For 13 point defects in crystals that contain titanium, the maximum gap near the Fermi level and outward shift of the neighbours given here were computed with PBEsol, using the unnamed plane-wave code.

| crystal | crystal structure | defect | max. gap near the Fermi level (eV) | mean outward shift of neighbours (Å) |
|---|---|---|---|---|
| Ti3PbO8 | Cmmm | O vacancy (next to 1 O, 1 Pb and 2 Ti), cell of 23 atoms | 1.570 | -0.2 |
| TiGeO4 | Cmmm | O vacancy (next to 1 Ge and 2 Ti), cell of 23 atoms | 1.135 | -0.1 |
| Ba2ZrTiO6 | Fm-3m | Ti-on-Zr antisite, cell of 40 atoms | 2.438 | -0.1 |
| ZrHfTi2O8 | Cm | O vacancy (site 2 of 8), cell of 35 atoms | 2.612 | 0.0 |
| ZrTiPb2O6 | Pmm2 | O vacancy (next to 2 Zr), cell of 29 atoms | 1.340 | 0.0 |
| TiPBr | – | P-on-Ti antisite, sheet, cell of 36 atoms | 0.658 | 0.1 |
| HfTiPb2O6 | Pmm2 | O vacancy (next to 1 Hf and 1 Ti), cell of 39 atoms | 1.293 | 0.1 |
| Ti2Pt2SiGe | P-4m2 | Pt-on-Ge antisite, −0.75% biaxial strain in the (001) plane, cell of 48 atoms | 0.432 | 0.1 |
| PbTiO3 | P4mm | Pb-on-Ti antisite, +2% biaxial strain in the (001) plane, cell of 40 atoms | 1.807 | 0.1 |
| TiO2 | P4_2/mnm | Ti vacancy, −1% biaxial strain in the (001) plane, cell of 47 atoms | 1.694 | 0.2 |
| ZrHf2TiO8 | P-42m | Zr vacancy, cell of 47 atoms | 3.076 | 0.2 |
| Ti2AlCuO6 | R3 | Al vacancy, cell of 39 atoms | 1.533 | 0.2 |
| SrTiO3 | I4/mcm | Sr-on-Ti antisite, cell of 40 atoms | 1.473 | 0.2 |

Plotted against each other, the outward shift of the neighbours and the maximum gap near the Fermi level of these crystals scatter without a clear trend. No crystal here exceeds the Zr vacancy in ZrHf2TiO8 in maximum gap near the Fermi level, and none falls below the Pt-on-Ge antisite in Ti2Pt2SiGe, whose value of 0.432 eV compares with 3.076 eV for the Zr vacancy in ZrHf2TiO8. A mean maximum gap near the Fermi level of 2.367 eV is found for the 4 crystals that contain zirconium, compared with 1.288 eV for all other entries.